## Change in volume per atom and maximum atomic spin moment of point defects in crystals that contain oxygen

The workflow computed change in volume per atom and maximum atomic spin moment for 13 point defects in crystals that contain oxygen. It used PBEsol as the method and the unnamed code as the program. The results are collected in the following table.

| crystal | crystal structure | defect | change in volume (%) | max. spin moment of an atom (μB) |
|---|---|---|---|---|
| Nb2O5 | C2/c | Cu-doped, cell of 42 atoms | -0.5 | 1.1 |
| TiNbO4 | I-4m2 | Zr-doped, cell of 30 atoms | 2.6 | 0.4 |
| LiO | P6_3/mmc | Co-doped, cell of 72 atoms | -0.1 | 1.7 |
| SrSnO3 | Imma | V-doped, cell of 30 atoms | -2.4 | 0.8 |
| ScVO4 | I4_1/a | Pb-doped, cell of 24 atoms | 4.7 | 0.1 |
| LaFeBi2O6 | R3 | Ge-doped, cell of 30 atoms | -3.6 | 3.7 |
| Y2O3 | P-3m1 | P-doped, cell of 45 atoms | 3.0 | 0.5 |
| ZnO | zinc blende | P-doped, cell of 32 atoms | 3.4 | 0.3 |
| SiO2 | P4_12_12 | 25% Nb | 21.7 | 0.4 |
| LaAlO3 | R-3c | Cu-doped, cell of 70 atoms | 0.5 | 1.0 |
| MgO2 | Pa-3 | 12.5% B | 11.9 | 0.1 |
| ScAl2InO6 | R3 | Ti-doped, cell of 40 atoms | 1.7 | 0.5 |
| Ca2PtO4 | Pbam | F-doped, cell of 28 atoms | 1.5 | 0.4 |

The maximum atomic spin moment and the change in volume per atom mostly move in opposite directions. Where the maximum atomic spin moment is larger, the change in volume per atom is usually smaller. P-doped Y2O3 and F-doped Ca2PtO4 are an example of an exception. Although the maximum atomic spin moment of P-doped Y2O3 is larger, at 0.5 μB against 0.4 μB, its change in volume per atom is larger, at 3.0 % against 1.5 %.

Another exception is Co-doped LiO compared with V-doped SrSnO3. Co-doped LiO has the larger maximum atomic spin moment, at 1.7 μB against 0.8 μB. Its change in volume per atom is nonetheless larger, at -0.1 % against -2.4 %. For SiO2 with 25% Nb, the change in volume per atom is 21.7 %. No other crystal in the table reaches this value. At the other end, Ge-doped LaFeBi2O6 has the smallest change in volume per atom, -3.6 %.